Computed values of density, mean nearest-neighbour distance and net spin moment per atom, crystals of space group R3m

This table holds the calculated density, mean nearest-neighbour distance and net spin moment per atom of 8 crystals of space group R3m. The calculations were done in VASP at the PBE level. The column with the mean atomic mass needs no calculation, since the formula alone determines it.

| crystal | mean atomic mass (u) | density (g/cm³) | mean nearest-neighbour distance (Å) | net moment per atom (μB) |
|---|---|---|---|---|
| CrAuS2 | 78.3 | 7.1 | 2.3683 | 0.75 |
| MgCo4O5 | 34.0 | 4.9 | 1.9516 | 1.14 |
| KGdTeSe | 100.7 | 5.0 | 3.1007 | 1.75 |
| TiFeO3 | 30.3 | 3.6 | 1.8406 | 0.00 |
| CoCuAg2 | 84.6 | 9.5 | 2.6384 | 0.42 |
| SrEuTeSe | 111.5 | 5.6 | 3.1616 | 1.75 |
| K2RuBr3Cl3 | 58.4 | 3.2 | 2.6741 | 0.22 |
| MnCdAsCl | 69.4 | 4.2 | 2.5388 | 1.15 |

Crystals with a larger net spin moment per atom mostly have a higher mean atomic mass as well. An exception: MgCo4O5 has a net spin moment per atom of 1.14 μB and CoCuAg2 one of 0.42 μB, so the net spin moment per atom of MgCo4O5 is larger. Even so, the mean atomic mass of MgCo4O5 (34.0 u) is lower than that of CoCuAg2 (84.6 u). Compare MgCo4O5 and MnCdAsCl: with a net spin moment per atom of 1.14 μB and 1.15 μB, they are very close, yet the mean atomic mass is 34.0 u for one and 69.4 u for the other.